Listed below are 17 crystals of space group P-3m1 with their densities of states near the Fermi level, as calculated with PBE in FLEUR. The geometries used here came from an earlier relaxation with PBEsol. The mean atomic mass listed for each crystal followed from its formula and was not computed.

```json
[
  {"crystal": "Rh3Si2", "DOS within 0.2 eV of the Fermi level (states/eV per atom)": 0.244, "mean atomic mass (u)": 73},
  {"crystal": "Al3Cu2", "DOS within 0.2 eV of the Fermi level (states/eV per atom)": 0.248, "mean atomic mass (u)": 42},
  {"crystal": "Ga3Ni2", "DOS within 0.2 eV of the Fermi level (states/eV per atom)": 0.273, "mean atomic mass (u)": 65},
  {"crystal": "LiAl2Cu", "DOS within 0.2 eV of the Fermi level (states/eV per atom)": 0.283, "mean atomic mass (u)": 31},
  {"crystal": "Li2FeO2", "DOS within 0.2 eV of the Fermi level (states/eV per atom)": 0.330, "mean atomic mass (u)": 20},
  {"crystal": "AuPd3Sn2", "DOS within 0.2 eV of the Fermi level (states/eV per atom)": 0.347, "mean atomic mass (u)": 126},
  {"crystal": "Hf4Al2CN", "DOS within 0.2 eV of the Fermi level (states/eV per atom)": 0.350, "mean atomic mass (u)": 99},
  {"crystal": "NiAg2PdSn4", "DOS within 0.2 eV of the Fermi level (states/eV per atom)": 0.394, "mean atomic mass (u)": 107},
  {"crystal": "Zr4Sn2CN", "DOS within 0.2 eV of the Fermi level (states/eV per atom)": 0.406, "mean atomic mass (u)": 79},
  {"crystal": "Zr2BC", "DOS within 0.2 eV of the Fermi level (states/eV per atom)": 0.412, "mean atomic mass (u)": 51},
  {"crystal": "CuAuSb2", "DOS within 0.2 eV of the Fermi level (states/eV per atom)": 0.421, "mean atomic mass (u)": 126},
  {"crystal": "Ti4Al2CN", "DOS within 0.2 eV of the Fermi level (states/eV per atom)": 0.447, "mean atomic mass (u)": 34},
  {"crystal": "MnMoP2", "DOS within 0.2 eV of the Fermi level (states/eV per atom)": 0.473, "mean atomic mass (u)": 53},
  {"crystal": "CrCoTe2", "DOS within 0.2 eV of the Fermi level (states/eV per atom)": 0.585, "mean atomic mass (u)": 92},
  {"crystal": "Ti4Sn2CN", "DOS within 0.2 eV of the Fermi level (states/eV per atom)": 0.600, "mean atomic mass (u)": 57},
  {"crystal": "TaNb2P3", "DOS within 0.2 eV of the Fermi level (states/eV per atom)": 0.690, "mean atomic mass (u)": 77},
  {"crystal": "TiAl2", "DOS within 0.2 eV of the Fermi level (states/eV per atom)": 0.924, "mean atomic mass (u)": 34}
]
```

Between the mean atomic mass and the density of states near the Fermi level, the table revealed no consistent tendency. No crystal in the table exceeded TiAl2 in density of states near the Fermi level, which came to 0.924 states/eV per atom, and none fell below Rh3Si2, at 0.244 states/eV per atom.